Crystals that contain sodium compared by minimum direct gaps

Calculations with PBEsol in VASP provided the minimum direct gaps of 14 crystals that contain sodium, which are summarized in the table below. Only the mean atomic mass is not a calculated quantity here. It is fixed by the formula.

| crystal | structure | minimum direct gap (eV) | mean atomic mass (u) |
|---|---|---|---|
| Na6WSiO8 | P2 | 3.047 | 29.9 |
| NaHfCuSe3 | Pnma | 0.299 | 83.7 |
| Na3Li3I2Cl4 | P2/m | 2.957 | 40.4 |
| NaClO4 | Cmcm | 5.927 | 20.4 |
| Na4PbO4 | P-1 | 1.347 | 40.4 |
| NaV4SbO12 | P-1 | 1.518 | 30.0 |
| NaLaW2Se8 | I-4 | 0.501 | 96.8 |
| Na2TaNbO6 | P4/m | 2.262 | 41.6 |
| NaIO3 | P6_3 | 3.896 | 39.6 |
| NaAuO2 | C2/m | 1.557 | 63.0 |
| Na3Ag3I2O2 | P-4m2 | 1.476 | 67.8 |
| Na2HfZnO4 | C2/m | 3.238 | 44.2 |
| Na2SnSe3 | P-1 | 1.095 | 66.9 |
| NaScSe2O6 | Pnma | 3.858 | 32.2 |

When the crystals are compared pairwise, the one with the larger minimum direct gap mostly has the lower mean atomic mass. Not every pair follows the rule. For Na2HfZnO4 the minimum direct gap is 3.238 eV and for NaV4SbO12 it is 1.518 eV, yet the mean atomic mass of Na2HfZnO4 (44.2 u) is higher than that of NaV4SbO12 (30.0 u). The minimum direct gap ranges from 0.299 eV for NaHfCuSe3 to 5.927 eV for NaClO4.